## Crystals that contain nitrogen: band gaps

Calculated with rev-vdW-DF2 in VASP 6.6.1, the band gaps of 8 crystals that contain nitrogen are summarized in the following table. Prior to these calculations, all structures were relaxed with LDA. Only the mean atomic mass is derived from the formula, not from the calculations.

```
crystal          band gap (eV)  mean atomic mass (u)
Si5GeN8 (I-4)            3.778                 23.22
HfSi5N8 (I-4)            3.500                 30.78
TiSi5N8 (I-4)            2.781                 21.45
Ge3N4 (Fd-3m)            2.290                 39.13
Hf3N4 (Fd-3m)            0.830                 84.50
Zr3N4 (Fd-3m)            0.517                 47.10
TiN (rock salt)          0.000                 30.94
InN (wurtzite)           0.000                 64.41
```

The 3 crystals that contain silicon have a mean band gap of 3.353 eV, compared with 0.727 eV for the rest. There is a clear tendency for the mean atomic mass to be lower in crystals whose band gap is larger. For Hf3N4 and TiN, the trend does not hold: the band gap is 0.830 eV for Hf3N4 and 0.000 eV for TiN, whereas the mean atomic mass is 84.50 u and 30.94 u, respectively, so the mean atomic mass of Hf3N4 is higher.